**Point defects in crystals that contain oxygen: maximum gap near the Fermi level and maximum atomic spin moment**

For 9 point defects in crystals that contain oxygen, the table gives the maximum gap near the Fermi level and maximum atomic spin moment. These are calculated values, obtained with HSE06 in VASP. Before these calculations, the structures were relaxed with a different method, PBEsol.

| crystal | crystal structure | defect | max. gap near the Fermi level (eV) | max. spin moment of an atom (μB) |
|---|---|---|---|---|
| FeBO3 | R-3c | O vacancy, cell of 39 atoms | 0.832 | 4.235 |
| SiO2 | P3_221 | 16.7% Ga | 6.041 | 0.243 |
| SiGe3O8 | Immm | 16.7% B | 3.543 | 0.366 |
| CdAs2O6 | P-31m | Mo-doped, cell of 27 atoms | 2.028 | 0.817 |
| Ba2SiO4 | Pnma | N-doped, cell of 28 atoms | 2.809 | 0.547 |
| MgZnO2 | R-3m | Zn vacancy, −3% biaxial strain in the (0001) plane, cell of 27 atoms | 4.559 | 0.166 |
| MnO | R-3m | Ag-doped, −3.6% biaxial strain in the (0001) plane, cell of 28 atoms | 1.676 | 4.509 |
| BaTiO3 | R3m | In-doped, cell of 35 atoms | 3.724 | 0.085 |
| MgNiO3 | R-3 | Mg-on-Ni antisite, cell of 40 atoms | 1.995 | 0.422 |

The maximum atomic spin moment ranges from 0.085 μB for In-doped BaTiO3 up to 4.509 μB for Ag-doped MnO. Crystals with a larger maximum atomic spin moment mostly have a smaller maximum gap near the Fermi level. One exception: SiO2 with 16.7% Ga has a larger maximum atomic spin moment than In-doped BaTiO3 (0.243 μB against 0.085 μB), while its maximum gap near the Fermi level is larger (6.041 eV against 3.724 eV).